Density, volume per atom and maximum atomic spin moment for crystals that contain manganese

For 14 crystals that contain manganese, the table gives the density, volume per atom and maximum atomic spin moment, as calculated with PBEsol in Quantum ESPRESSO.

```
crystal	structure	density (g/cm³)	volume per atom (Å³)	max. spin moment of an atom (μB)
Mn2SeS	P3m1	4.0	22.98	4.142
MnCdS2	R3m	4.2	22.88	4.079
MnPdTe2	P-3m1	8.1	21.23	3.592
K2MnF4	I4/mmm	3.1	16.23	4.126
MnFePd9Pt	P3m1	12.2	14.38	3.906
MnFePd6	P4/mmm	11.0	14.17	3.833
MnCrAsP	P3m1	6.4	13.80	2.073
ZrHfMn4	P6_3mc	9.9	13.65	0.780
Mn2MoGeO7	Cm	4.6	12.80	3.850
VMn	WC type	7.4	11.92	1.314
MnCo4W3P4	Pm	11.5	11.61	2.518
Mn6Fe3Si2Ge	P-3m1	8.0	10.77	2.131
MnCoNi2	P3m1	9.3	10.28	1.249
MnFe4B2P	I4/mcm	7.4	9.26	1.891
```

The maximum atomic spin moment is largest for Mn2SeS (4.142 μB) and smallest for ZrHfMn4 (0.780 μB). Crystals with a larger volume per atom mostly have a larger maximum atomic spin moment as well.

This does not hold for ZrHfMn4 and Mn6Fe3Si2Ge. The volume per atom of ZrHfMn4, 13.65 Å³, exceeds the 10.77 Å³ of Mn6Fe3Si2Ge, but the maximum atomic spin moment of ZrHfMn4 is smaller: 0.780 μB against 2.131 μB. The 3 crystals that contain palladium have a mean maximum atomic spin moment of 3.777 μB, the others one of 2.559 μB.